For 12 crystals that contain iodine, the band gaps were determined by calculation. The method was PBE and the code was CP2K. Prior to these calculations, all structures were relaxed using PBEsol. The column for mean atomic mass is taken from the formula and is not a result of the calculations.

```
crystal        structure  mean atomic mass (u)  band gap (eV)
CsRbPb2I6         P4/mmm                 139.4           1.17
Cs2NaScI6          Fm-3m                 109.5           2.19
SrTaP2I             Ima2                  91.5           0.00
NaI            rock salt                  74.9           3.74
CsRbSnI6          P4/nmm                 122.1           0.00
SrBiIO2             Cmcm                  91.1           2.89
NaTlPb2I6         P4/mmm                 140.3           1.19
Cs2GePbI2Br4      I4/mmm                 111.9           0.62
KTlPb2I6          P4/mmm                 141.9           1.23
PbI2              rutile                 153.7           1.88
Rb3Ge3I6Br2Cl         Cm                  95.4           0.38
Cs2InAuI6         P4/mmm                 133.9           0.00
```

Comparison of the band gap with the mean atomic mass reveals no consistent trend across these crystals. The band gaps reported here, being obtained with PBE, are likely to be smaller than measured ones.